The following values are calculated, not measured: formation energy, effective electron mass and band gap for 18 crystals that contain arsenic, obtained with PBE+D3(BJ) in GPAW 26.7.0.

```
crystal        structure  formation energy (eV/atom)  electron mass (mₑ)  band gap (eV)
Si3As2O9          P6_3/m                      −2.134                1.57            4.8
MoGeAs2F4           Amm2                      −1.107                1.40            0.8
AsPN2F4               Cm                      −1.279                0.94            3.7
CuAsCl4             C2/m                      −0.581                0.71            0.3
AgAsBr4             C2/m                      −0.560                0.56            1.1
Al3InAs2P2         P-4m2                      −0.412                0.36            1.3
Al3SbAsP              Cm                      −0.333                0.33            0.9
SbAsSeSI2           P2_1                      −0.434                0.30            1.3
ZnCdAsPS6             P1                      −0.405                0.28            1.7
SbAsS2I2          P2_1/m                      −0.460                0.27            0.9
AsSI                Pnma                      −0.377                0.25            1.3
ZnCdAs2S6             C2                      −0.306                0.24            1.5
As2SeSI2          Pmn2_1                      −0.346                0.23            1.1
As2Se2S               Cm                      −0.157                0.16            0.7
Al3Ga3Sb3As2P       P31m                      −0.216                0.15            0.3
Al2SbAs            P-4m2                      −0.219                0.14            0.7
BiAsTeSe2            R3m                      −0.161                0.12            0.4
Al2Ga3As4P            Cm                      −0.365                0.08            1.2
```

Al2Ga3As4P shows the smallest effective electron mass (0.08 mₑ), and Si3As2O9 the largest (1.57 mₑ). The effective electron mass and the formation energy broadly move in opposite directions. Crystals with a larger effective electron mass mostly have a lower formation energy. This does not hold for As2Se2S and Al2Ga3As4P. Although the effective electron mass of As2Se2S is larger (0.16 mₑ compared with 0.08 mₑ), its formation energy is higher (−0.157 eV/atom compared with −0.365 eV/atom).